The band gap and effective electron mass of crystals that contain germanium

In this example, SIESTA 5.4.2 and LDA were used to calculate the band gap and effective electron mass for 13 crystals that contain germanium, and the results are collected in the table below. These calculations start from structures that had already been relaxed with PBE. The column with the mean atomic mass is worked out from the formula and is not an output of the calculations.

| crystal | structure | band gap (eV) | mean atomic mass (u) | electron mass (mₑ) |
|---|---|---|---|---|
| ZrHfSiGeO8 | P2 | 3.052 | 41.5 | 0.719 |
| Ge2SnO6 | C222 | 2.220 | 40.0 | 0.610 |
| Si6GeSnO16 | C2/m | 2.910 | 25.7 | 0.448 |
| ZrGeO4 | Cmmm | 1.025 | 38.0 | 0.342 |
| Zr2SiGeO8 | Pmmm | 0.805 | 34.3 | 0.320 |
| Ga2Ge2O7 | C2/c | 2.245 | 36.1 | 0.278 |
| MgZnGe2O6 | Pmc2_1 | 2.093 | 33.1 | 0.270 |
| Cs2GePbCl6 | P4/mmm | 1.281 | 75.8 | 0.265 |
| ZrTiGe2O6 | P4/mmm | 0.935 | 38.0 | 0.262 |
| Zn3GeO4 | P3m1 | 0.593 | 41.6 | 0.247 |
| ZrGeO4 | P-4m2 | 0.742 | 38.0 | 0.237 |
| In2SiGeO7 | Imma | 1.165 | 40.2 | 0.208 |
| Ge3Sn3N8 | P-6 | 0.567 | 49.0 | 0.153 |

- Next, compare band gap and effective electron mass. In this table, a larger band gap usually goes along with a larger effective electron mass.
- Looking closely, MgZnGe2O6 and ZrGeO4 (Cmmm) do not fit the pattern. The band gap is 2.093 eV for MgZnGe2O6 and 1.025 eV for ZrGeO4 (Cmmm), while the effective electron mass is 0.270 mₑ for MgZnGe2O6 and 0.342 mₑ for ZrGeO4 (Cmmm), so the effective electron mass of MgZnGe2O6 is smaller.
- The largest effective electron mass belongs to ZrHfSiGeO8, at 0.719 mₑ. At the other end sits Ge3Sn3N8, whose effective electron mass of 0.153 mₑ is the smallest in the table.
- Compare Ge2SnO6 and Ga2Ge2O7: their band gap is nearly the same (2.220 eV and 2.245 eV), but their effective electron mass differs clearly (0.610 mₑ and 0.278 mₑ).